## Calculated shear modulus and lattice parameter a for crystals with the Heusler structure

The table covers 15 crystals with the Heusler structure. For each one it lists the shear modulus and lattice parameter a, as calculated in the unnamed code with r2SCAN.

| crystal | shear modulus (GPa) | a (Å) |
|---|---|---|
| GaFeCo2 | 106.8 | 5.672 |
| MnGaCo2 | 101.7 | 5.677 |
| TiAlRu2 | 100.9 | 6.053 |
| LiAl2Co | 78.2 | 5.812 |
| InFeCo2 | 74.7 | 5.941 |
| AlGaNi2 | 64.5 | 5.737 |
| AlNi2W | 58.4 | 5.863 |
| AlNi2Mo | 51.5 | 5.861 |
| LiPd2Si | 46.8 | 5.904 |
| LiIn2Rh | 41.7 | 6.464 |
| PaInRu2 | 37.2 | 6.651 |
| Ni2AuSn | 29.3 | 6.135 |
| MnNi2Sb | 29.2 | 6.029 |
| LiSc2Rh | 27.6 | 6.544 |
| Ac2ZnHg | 22.7 | 7.951 |

Here lattice parameter a and shear modulus tend to go in opposite directions: where the lattice parameter a is larger, the shear modulus is mostly lower. A counterexample is TiAlRu2, which has a larger lattice parameter a than AlNi2Mo (6.053 Å against 5.861 Å) and still a shear modulus that is higher (100.9 GPa against 51.5 GPa).